This table holds calculated distance to the site's neighbours and maximum gap near the Fermi level for 6 point defects in crystals that contain palladium. The method was PBEsol, run in Quantum ESPRESSO 7.5.

```
crystal,crystal structure,defect,mean distance to neighbours (Å),max. gap near the Fermi level (eV)
Sr2PdO3,Immm,"F-doped, cell of 30 atoms",2.239,0.2
PdP2,C2/c,4.17% Si,2.314,0.3
CaPdF6,R-3,"La-doped, cell of 32 atoms",2.316,1.5
ZnPdP4,Pc,"Cu-doped, cell of 24 atoms",2.518,0.5
Na2PdC2,P-3m1,"Sr-doped, −1.2% biaxial strain in the (0001) plane, cell of 30 atoms",2.664,0.8
Rb2PdCl6,Fm-3m,"Ba-doped, cell of 36 atoms",3.338,1.1
```

Of all the crystals here, Ba-doped Rb2PdCl6 has the largest distance to the site's neighbours: 3.338 Å. At the other end sits F-doped Sr2PdO3, with 2.239 Å. Compare the maximum gap near the Fermi level with the distance to the site's neighbours. In most cases the crystal whose maximum gap near the Fermi level is larger also has the larger distance to the site's neighbours. La-doped CaPdF6 and Sr-doped Na2PdC2 break the pattern. With 1.5 eV against 0.8 eV, La-doped CaPdF6 has the larger maximum gap near the Fermi level. Its distance to the site's neighbours of 2.316 Å is smaller than the 2.664 Å of Sr-doped Na2PdC2.